Crystals that contain silicon and their calculated effective electron mass and band gap

We list below the effective electron mass and band gap of 8 crystals that contain silicon. None of these numbers is measured: all come from mTASK calculations run in VASP. The atomic positions and cell shapes come from an earlier relaxation with HSE06.

```
crystal            electron mass (mₑ)  band gap (eV)
SiO2 (P6_3/mmc)                 0.581          9.087
SnSiO4 (P321)                   0.854          4.296
Zn2SiO4 (Cmmm)                  0.299          3.605
CdSiP2 (I-42d)                  0.348          2.349
Cd2Si2AsP3 (C2)                 0.353          2.283
Mg2SiSnAs4 (I-4)                0.487          2.246
Ag2SiTe3 (Cmc2_1)               0.201          1.382
CdCuAgSiTe4 (I-4)               0.137          1.239
```

Of all the crystals in the table, SiO2 has the largest band gap, 9.087 eV, and CdCuAgSiTe4 the smallest, 1.239 eV. On the whole, the band gap is larger where the effective electron mass is larger, although this is a tendency and not a strict rule. Mg2SiSnAs4 and Zn2SiO4 go against this. Although Mg2SiSnAs4 has the larger effective electron mass of the two (0.487 mₑ and 0.299 mₑ), its band gap of 2.246 eV is smaller than the 3.605 eV of Zn2SiO4.